For 6 crystals that contain sulfur we calculated the minimum direct gap, density and volume per atom with AM05 in ABINIT, and the results are in the table below. The mean atomic mass is simply derived from the formula, so it does not depend on the calculations.

```
crystal	mean atomic mass (u)	minimum direct gap (eV)	density (g/cm³)	volume per atom (Å³)
Li2S (antifluorite)	15.31	4.25	1.66	15.4
BeS (wurtzite)	20.54	5.07	2.40	14.2
Rb2S (antifluorite)	67.67	2.42	2.84	39.6
ZnS (zinc blende)	48.72	2.16	4.19	19.3
CdS (wurtzite)	72.23	1.17	4.80	25.0
PbS (rock salt)	119.63	0.31	7.65	26.0
```

In terms of minimum direct gap, PbS sits at the low end with 0.31 eV and BeS at the high end with 5.07 eV. On the whole, the density and the minimum direct gap move in opposite directions: a higher density tends to come with a smaller minimum direct gap. BeS and Li2S go the other way. Although the density of BeS (2.40 g/cm³) is higher than that of Li2S (1.66 g/cm³), the minimum direct gap of BeS (5.07 eV) is larger than that of Li2S (4.25 eV).